We look at the minimum optical phonon frequency and Young's modulus of 14 crystals of four elements. The numbers are calculated, not measured. The method is PET-OMAD-S, and the program is UPET 0.3.1.

\begin{tabular}{lrrr}
\hline
crystal & structure & min. optical phonon at Γ (cm⁻¹) & Young's modulus (GPa) \\
\hline
AlGaBiAs & I2\_12\_12\_1 & 43.41 & 69.15 \\
YAl2InN4 & C2/m & 144.91 & 291.43 \\
Lu2Ru2SiGe & Pmn2\_1 & 84.88 & 154.89 \\
Al2GaIn2Sb5 & Cm & 39.20 & 60.22 \\
HfTi3CN & Amm2 & 111.07 & 304.12 \\
Ba3Zr2Te3S4 & I4mm & 22.29 & 43.55 \\
La2Al6AgAu & P4mm & 60.10 & 101.43 \\
YScAlN3 & Cm & 101.10 & 288.10 \\
Ta2NbCN2 & Amm2 & 164.12 & 409.29 \\
Al5Ga2Sb2As5 & R3m & 31.52 & 83.26 \\
LiAgPtSn & F-43m & 126.91 & 50.81 \\
SnPb6Te6Se & R3m & 24.10 & 53.33 \\
Al3Ga2SbAs4 & R3m & 39.31 & 84.06 \\
TaNb3Sb2As2 & Cm & 89.11 & 181.72 \\
\hline
\end{tabular}

Ta2NbCN2 has the highest minimum optical phonon frequency here, 164.12 cm⁻¹. Ba3Zr2Te3S4 has the lowest, 22.29 cm⁻¹. A higher minimum optical phonon frequency usually means a higher Young's modulus in this table. The link is a tendency, not an exact one. Compare LiAgPtSn with La2Al6AgAu. The minimum optical phonon frequency of LiAgPtSn is higher, 126.91 cm⁻¹ against 60.10 cm⁻¹. But the Young's modulus of LiAgPtSn is lower, 50.81 GPa against 101.43 GPa. Calculations of this kind do not show whether all of these crystals can be made. Some of them exist only on paper.